Mean nearest-neighbour distance, band gap and formation energy for a set of crystals of space group Pmn2_1 that contain sulfur

For 13 crystals of space group Pmn2_1 that contain sulfur, mean nearest-neighbour distance, band gap and formation energy were computed with Quantum ESPRESSO at the PBEsol level and are collected below.

```
crystal	mean nearest-neighbour distance (Å)	band gap (eV)	formation energy (eV/atom)
Ba2CdHgS4	2.64	1.38	-1.30
Mg2TeS	2.53	1.72	-1.09
Li2CdSnS4	2.41	1.93	-0.87
Li2CdGeS4	2.29	2.30	-0.87
RuSO	1.87	1.26	-0.81
Al2SeS	2.37	1.68	-0.70
FeSeS	2.24	0.56	-0.57
CdPbS2	2.69	1.03	-0.50
FeTeS	2.33	0.28	-0.36
CuAgSb2S4	2.37	0.84	-0.25
OsSnS	2.41	0.47	-0.23
TaNb2SbC2S2	2.34	0.00	-0.18
CrCS	1.80	0.00	0.19
```

Crystals with a larger band gap tend to have a lower formation energy. An exception is Li2CdSnS4, whose band gap of 1.93 eV exceeds that of Ba2CdHgS4 (1.38 eV), yet whose formation energy (-0.87 eV/atom) is higher than that of Ba2CdHgS4 (-1.30 eV/atom). Crystals that contain cadmium (4 in total) have a mean band gap of 1.66 eV, against 0.76 eV for the others.